# Elemental crystals: density and volume per atom

Calculations with LDA in VASP 6.6.1 gave the density and volume per atom shown here. The set covers 9 elemental crystals.

```
crystal  structure  density (g/cm³)  volume per atom (Å³)
Pt             fcc            21.81                  14.9
Au        P6_3/mmc            19.61                  16.7
Ta          P6/mmm            17.05                  17.6
Hg             hcp            14.78                  22.5
Co             bcc             9.59                  10.2
Se           Pm-3m             6.16                  21.3
Ge        P4_32_12             5.95                  20.3
Sn        P6_3/mmc             5.82                  33.8
Sn         diamond             5.80                  34.0
```

In most cases, where the density is higher, the volume per atom is smaller. Au goes against this. Its density is higher than that of Co (19.61 g/cm³ against 9.59 g/cm³). Yet its volume per atom is larger (16.7 Å³ against 10.2 Å³). Why Au is denser than Co: its atoms are heavier on average. The masses are 197 u and 59 u. This is enough to offset the larger volume per atom of Au. The same break in the trend appears for Hg and Ge. The density of Hg (14.78 g/cm³) is higher than that of Ge (5.95 g/cm³). Even so, the volume per atom of Hg (22.5 Å³) is larger than that of Ge (20.3 Å³). Density equals mean atomic mass divided by volume per atom. Hg has more volume per atom than Ge. But its atoms are heavier on average, 201 u against 73 u. So Hg is denser.